Below are work function and maximum atomic spin moment of 6 sheets that contain phosphorus, calculated with optB86b-vdW using VASP 6.6.1. Geometries come from a prior relaxation with PBEsol.

```
crystal    work function (eV)  max. spin moment of an atom (μB)
MnFeP2S6                 5.22                              3.86
MnPS3                    5.21                              4.02
MnPSe3                   4.88                              3.98
MnFeP2Se6                4.87                              3.84
MnFeP2Te6                4.57                              3.85
MnPTe3                   4.47                              1.80
```

Of all entries, MnPS3 has the largest maximum atomic spin moment (4.02 μB) and MnPTe3 the smallest (1.80 μB). Crystals with a larger maximum atomic spin moment mostly have a larger work function as well. MnPS3 and MnFeP2S6 go against this: MnPS3 has the larger maximum atomic spin moment of the two (4.02 μB against 3.86 μB), yet its work function is smaller, 5.21 eV against 5.22 eV.